## Calculated mean nearest-neighbour distance and band gap of films that contain tellurium

The values in the table were not taken from experiment but calculated with LDA in SIESTA: they gave the mean nearest-neighbour distance and band gap of 10 films that contain tellurium.

<table>
<tr><th>crystal</th><th>crystal structure</th><th>film</th><th>mean nearest-neighbour distance (Å)</th><th>band gap (eV)</th></tr>
<tr><td>PbTe(010)</td><td>–</td><td>8 Å, Te at the surface</td><td>3.0768</td><td>0.5</td></tr>
<tr><td>GaInTe5(100)</td><td>I-4</td><td>7.9 Å</td><td>2.6727</td><td>0.9</td></tr>
<tr><td>Na2Te(311)</td><td>antifluorite</td><td>8.7 Å</td><td>2.8931</td><td>1.4</td></tr>
<tr><td>CaPbTeSe(11-20)</td><td>–</td><td>9 Å, Se at the surface</td><td>2.9238</td><td>1.5</td></tr>
<tr><td>CrGeTe2(001)</td><td>Pnnm</td><td>8.1 Å</td><td>2.7201</td><td>0.0</td></tr>
<tr><td>Cr3Te2S(10-10)</td><td>–</td><td>10 Å, S at the surface</td><td>2.6511</td><td>0.0</td></tr>
<tr><td>GeSb2Te4(10-11)</td><td>R-3m</td><td>7.3 Å</td><td>2.8386</td><td>0.0</td></tr>
<tr><td>Cd2TeSe(11-20)</td><td>P3m1</td><td>8.9 Å</td><td>2.6360</td><td>1.6</td></tr>
<tr><td>Ge2TeS(11-20)</td><td>R3m</td><td>4.0 Å</td><td>2.5358</td><td>0.9</td></tr>
<tr><td>SrPbTe2(110)</td><td>–</td><td>9 Å, Pb at the surface</td><td>3.1149</td><td>0.8</td></tr>
</table>

Averaged over the 3 crystals that contain germanium, the band gap was 0.3 eV. The remaining crystals averaged 1.0 eV. The mean nearest-neighbour distance did not follow the band gap in any clear way here.